**Films that contain silver: mean nearest-neighbour distance and surface energy**

12 films that contain silver, each with its mean nearest-neighbour distance and surface energy. The numbers come from my PET-OMat-S calculations in UPET.

| crystal | crystal structure | film | mean nearest-neighbour distance (Å) | surface energy (J/m²) |
|---|---|---|---|---|
| Li6ZnAg(10-10) | R-3m | 6.5 Å | 2.6880 | 0.6 |
| AgPb(110) | CsCl type | 15.5 Å | 3.0894 | 0.3 |
| Ag2SiTe3(010) | Cmc2_1 | 7.6 Å | 2.5848 | 0.1 |
| ScAgGe(10-10) | P-62m | 15.7 Å | 2.7178 | 1.3 |
| AgInTe2(11-20) | R3m | 7.0 Å | 2.7608 | 0.2 |
| NiCu3Ag2(100) | C2/m | 4.0 Å | 2.5427 | 1.2 |
| Al2NiAg(010) | C2/m | 4.3 Å | 2.5419 | 1.3 |
| Ag3AsS4(100) | Pmn2_1 | 15.5 Å | 2.3296 | 0.2 |
| InAg3(100) | C2/m | 5.0 Å | 2.9188 | 0.6 |
| NiAg(11-20) | WC type | 9.6 Å | 2.5087 | 1.0 |
| MgAg2(110) | C2/m | 11.9 Å | 2.8483 | 0.8 |
| SrAg2(110) | Imma | 6.2 Å | 2.9526 | 0.6 |

I find no clear relation between the mean nearest-neighbour distance and the surface energy in this table. Averaged over the 3 crystals that contain nickel, the surface energy is 1.2 J/m². For the others it is 0.5 J/m². Compare Li6ZnAg(10-10) and ScAgGe(10-10): mean nearest-neighbour distance 2.6880 Å and 2.7178 Å, nearly equal. Surface energy 0.6 J/m² and 1.3 J/m², clearly apart.